Surface energy, density of states near the Fermi level and work function across a set of films that contain nickel

We calculated the surface energy, density of states near the Fermi level and work function of 8 films that contain nickel with PBE, using GPAW. The results are shown in the table below.

```
crystal        crystal structure    film  surface energy (J/m²)  DOS within 0.2 eV of the Fermi level (states/eV per atom)  work function (eV)
NiRe3(0001)             P6_3/mmc   4.4 Å                   2.81                                                       1.40                 5.1
FeNi3(111)            Cu3Au type   6.1 Å                   2.03                                                       0.98                 5.0
CoNiSi(100)               Pmn2_1   5.5 Å                   2.25                                                       1.22                 4.9
NiPtSi2(100)              Pmn2_1  10.6 Å                   1.57                                                       0.37                 4.9
CoNiCu(110)                 I4mm   5.3 Å                   2.08                                                       1.20                 4.7
CoNiSiGe(010)             Pmn2_1  15.9 Å                   2.07                                                       0.67                 4.7
NiIrSi2(110)              Pmc2_1   8.7 Å                   1.57                                                       0.43                 4.6
NiSb2(010)                  Pnnm   9.6 Å                   0.73                                                       0.55                 4.5
```

The density of states near the Fermi level spans a range from 0.37 states/eV per atom for NiPtSi2(100) up to 1.40 states/eV per atom for NiRe3(0001). These are the lowest and highest values in the table. There is a tendency in the table: where the surface energy is higher, the density of states near the Fermi level is usually higher as well. It is a tendency, not a strict law, so some crystals may not follow it. One exception is given by NiPtSi2(100) and NiSb2(010), with values of surface energy of 1.57 J/m² and 0.73 J/m² and values of density of states near the Fermi level of 0.37 states/eV per atom and 0.55 states/eV per atom. Here the crystal with the higher surface energy, NiPtSi2(100), has the lower density of states near the Fermi level. For CoNiCu(110) the surface energy is 2.08 J/m², and for CoNiSiGe(010) it is 2.07 J/m², which is very close. The density of states near the Fermi level of the two is not close at all: 1.20 states/eV per atom compared with 0.67 states/eV per atom. The 4 crystals that contain silicon have a mean density of states near the Fermi level of 0.67 states/eV per atom, while the rest have a mean of 1.03 states/eV per atom.